This table covers 10 crystals of space group Fm-3m that contain oxygen. It shows the minimum optical phonon frequency, lattice parameter a, maximum zone-centre phonon frequency without LO shift and effective electron mass of each. The values were computed with PBEsol, using VASP.

| crystal | min. optical phonon at Γ (cm⁻¹) | a (Å) | max. phonon at Γ, no LO shift (cm⁻¹) | electron mass (mₑ) |
|---|---|---|---|---|
| Ca2TaAlO6 | -195.2 | 7.668 | 913.2 | 0.7 |
| Na6Te2ClO8F | 65.5 | 10.757 | 802.0 | 0.6 |
| Ba2LaPO6 | 116.1 | 8.191 | 754.4 | 0.5 |
| Ca6SnO8 | 125.2 | 9.495 | 521.5 | 0.4 |
| Ca2TiPbO6 | -238.3 | 8.033 | 835.4 | 0.4 |
| Mg2TaAlO6 | -310.9 | 7.574 | 963.6 | 0.3 |
| ZrGe2SnO6 | -262.5 | 8.097 | 874.2 | 0.3 |
| Mg2ZrSnO6 | -304.5 | 8.058 | 901.9 | 0.3 |
| ZrHfPb2O6 | -178.0 | 8.250 | 846.6 | 0.3 |
| Mg2ZrHfO6 | -304.1 | 8.109 | 928.6 | 0.2 |

Na6Te2ClO8F has the largest lattice parameter a in the table, at 10.757 Å. Mg2TaAlO6 has the smallest, at 7.574 Å. Crystals with a higher minimum optical phonon frequency mostly have a larger lattice parameter a as well. This is a tendency, not a strict rule. Compare Ca2TaAlO6 with Mg2ZrHfO6. The minimum optical phonon frequency is higher for Ca2TaAlO6, at -195.2 cm⁻¹ against -304.1 cm⁻¹. The lattice parameter a of Ca2TaAlO6, 7.668 Å, is nevertheless smaller than that of Mg2ZrHfO6, 8.109 Å. Read each negative frequency in the table as an imaginary one. Imaginary frequencies indicate that this arrangement of atoms is not stable.